**Table of crystals that contain aluminium with density and volume per atom**

The numbers below are calculated, not measured: density and volume per atom for 12 crystals that contain aluminium, obtained with PBE in VASP 6.6.1. The mean atomic mass column needs no calculation at all, since the formula fixes it.

| crystal | mean atomic mass (u) | density (g/cm³) | volume per atom (Å³) |
|---|---|---|---|
| AlGeSbH2 (R3m) | 45 | 4.65 | 15.97 |
| Al3Si2F (R3m) | 26 | 2.10 | 20.59 |
| AlP5 (P-62m) | 30 | 1.62 | 31.10 |
| Ti2Al3Ru (P6/mmm) | 46 | 4.53 | 16.98 |
| Al3Si2F (P-3m1) | 26 | 2.58 | 16.77 |
| Al4Co (P4/nbm) | 33 | 3.44 | 16.09 |
| TaBe3Al (Pm-3m) | 47 | 4.44 | 17.58 |
| Al4O (P6/mmm) | 25 | 2.18 | 18.85 |
| Sc5Al (P-6m2) | 42 | 2.96 | 23.52 |
| HfAlB4 (P6/mmm) | 41 | 7.41 | 9.29 |
| Al3Te3H (Pm-3m) | 66 | 4.38 | 25.17 |
| ScAl3 (P6_3/mmc) | 31 | 3.00 | 17.44 |

If you sort by volume per atom, AlP5 comes out on top with 31.10 Å³ and HfAlB4 at the bottom with 9.29 Å³. Looking down the columns, crystals with a higher density usually show a smaller volume per atom. For Al3Te3H and Al3Si2F (P-3m1), the density is 4.38 g/cm³ and 2.58 g/cm³, and the volume per atom is 25.17 Å³ and 16.77 Å³. Here the crystal with the higher density has the larger volume per atom, against the tendency. Al3Te3H is denser than Al3Si2F (P-3m1) despite having the larger volume per atom. With a mean atomic mass of 66 u against 26 u, the heavier atoms explain the difference.